### Calculated outward shift of the neighbours, maximum shift of a host atom and defect formation energy for tin vacancies

Below you find the outward shift of the neighbours, maximum shift of a host atom and defect formation energy of 19 tin vacancies. None of these values were measured. They were calculated with PBEsol in VASP 6.6.1.

| crystal | crystal structure | defect | mean outward shift of neighbours (Å) | max. shift of a host atom (Å) | defect formation energy (eV) |
|---|---|---|---|---|---|
| Pt2Sn3 | P6_3/mmc | Sn vacancy (10-fold site), cell of 29 atoms | −0.1 | 0.21 | 0.70 |
| Na2HgSn | F-43m | Sn vacancy, cell of 31 atoms | −0.3 | 0.62 | 0.70 |
| Sn3Te2Se | P-3m1 | Sn vacancy (next to 6 Te), cell of 23 atoms | −0.1 | 0.19 | 0.81 |
| SrInSn | P6_3/mmc | Sn vacancy, cell of 35 atoms | −0.4 | 0.51 | 1.33 |
| GeSn | P-3m1 | Sn vacancy (next to 4 Ge), cell of 31 atoms | −0.4 | 0.68 | 2.42 |
| Ca3SnH2 | Cmcm | Sn vacancy, cell of 23 atoms | 0.0 | 0.15 | 3.45 |
| InCuSn2P4 | I-4 | Sn vacancy (site 1 of 2), cell of 31 atoms | −0.3 | 0.29 | 3.56 |
| Ti3Sn | P6_3/mmc | Sn vacancy, cell of 23 atoms | 0.0 | 0.04 | 4.16 |
| Si4SnC5 | R3m | Sn vacancy, cell of 39 atoms | 0.0 | 0.16 | 4.25 |
| RbKSn2O3 | R-3m | Sn vacancy, cell of 27 atoms | 0.2 | 0.51 | 4.38 |
| Zr2AuIrSn2 | R3m | Sn vacancy (10-fold site), cell of 23 atoms | 0.0 | 0.07 | 4.55 |
| Li2SnN2 | P-3m1 | Sn vacancy, cell of 29 atoms | 0.2 | 0.36 | 6.80 |
| MgSnN2 | P-6m2 | Sn vacancy, cell of 31 atoms | 0.1 | 0.15 | 6.87 |
| Hf3Sn3N8 | R-3m | Sn vacancy (6-fold site), cell of 27 atoms | 0.1 | 0.14 | 7.04 |
| Si3Sn3N8 | C2 | Sn vacancy (site 2 of 2), cell of 27 atoms | −0.1 | 0.26 | 7.85 |
| Si2GeSn3N8 | Pm | Sn vacancy (site 2 of 3), cell of 27 atoms | 0.1 | 0.29 | 8.10 |
| Mg2GeSnN4 | Pc | Sn vacancy, cell of 31 atoms | 0.2 | 0.31 | 8.22 |
| CdSnO3 | C2/m | Sn vacancy, cell of 29 atoms | 0.1 | 0.58 | 10.34 |
| GeSnO4 | Cmmm | Sn vacancy, cell of 23 atoms | 0.0 | 0.16 | 11.09 |

We looked for a connection between the maximum shift of a host atom and the outward shift of the neighbours. In this table, none is clearly visible. Which crystal has the largest maximum shift of a host atom? The answer is the Sn vacancy in GeSn, with 0.68 Å. The smallest maximum shift of a host atom is found for the Sn vacancy in Ti3Sn, with 0.04 Å. The defect energies are for atoms exchanged with the pure elements. All of the defects are neutral.